Calculations with rev-vdW-DF2 in CP2K gave the volume per atom, elastic constant C11 and Debye temperature listed here for 12 crystals of two elements. The mean atomic mass came from the formula, not from the calculations.

| crystal | volume per atom (Å³) | C11 (GPa) | elastic Debye temperature (K) | mean atomic mass (u) |
|---|---|---|---|---|
| Pd3Pb (Cu3Au type) | 17.405 | 174.93 | 246 | 132 |
| Cu3Pt (Cu3Au type) | 12.942 | 211.85 | 304 | 96 |
| CdO (rock salt) | 13.492 | 199.20 | 343 | 64 |
| NbB2 (P6/mmm) | 9.242 | 579.68 | 848 | 38 |
| YPd3 (Cu3Au type) | 17.284 | 193.00 | 317 | 102 |
| AgCl (zinc blende) | 26.998 | 33.82 | 38 | 72 |
| WAs2 (I4/mcm) | 17.169 | 268.68 | 332 | 111 |
| SrO (rock salt) | 17.529 | 176.14 | 442 | 52 |
| Rb2Te (antifluorite) | 51.586 | 20.85 | 120 | 100 |
| TaC (rock salt) | 11.001 | 754.06 | 589 | 96 |
| NbAs (I4_1md) | 17.896 | 265.60 | 425 | 84 |
| BP (zinc blende) | 11.652 | 340.20 | 1064 | 21 |

The lowest elastic constant C11 in the table belonged to Rb2Te (20.85 GPa), the highest to TaC (754.06 GPa). As a tendency, crystals with a higher elastic constant C11 showed a smaller volume per atom. One exception was NbAs: its elastic constant C11 was higher than that of YPd3 (265.60 GPa against 193.00 GPa), yet its volume per atom was larger (17.896 Å³ against 17.284 Å³).